Using VASP with evGW0@PBEsol, we computed the band gaps for a set of 7 crystals of two elements, listed in the table that follows. The crystal structures were relaxed beforehand with r2SCAN+D3(BJ). The mean atomic mass listed for each crystal is fixed by its formula and is not an outcome of the calculations.

```
crystal           mean atomic mass (u)  band gap (eV)
MoSe2 (P6_3/mmc)                 84.63          1.192
AuCl3 (P2_1/c)                   75.83          3.220
PbF4 (C2/c)                      56.64          3.260
SnF4 (C2/c)                      38.94          6.832
RuO4 (C2/c)                      33.01          5.200
GeF4 (C2/c)                      29.72         11.132
SiF4 (C2/c)                      20.82         13.572
```

Among these crystals, SiF4 has the largest band gap, at 13.572 eV, while MoSe2 has the smallest band gap, at 1.192 eV. Sorting the table by mean atomic mass shows that the band gap mostly goes the other way, so a higher mean atomic mass tends to go with a smaller band gap. Not every crystal fits, though. SnF4 has a mean atomic mass of 38.94 u against 33.01 u for RuO4, but its band gap, at 6.832 eV, is larger than the 5.200 eV of RuO4.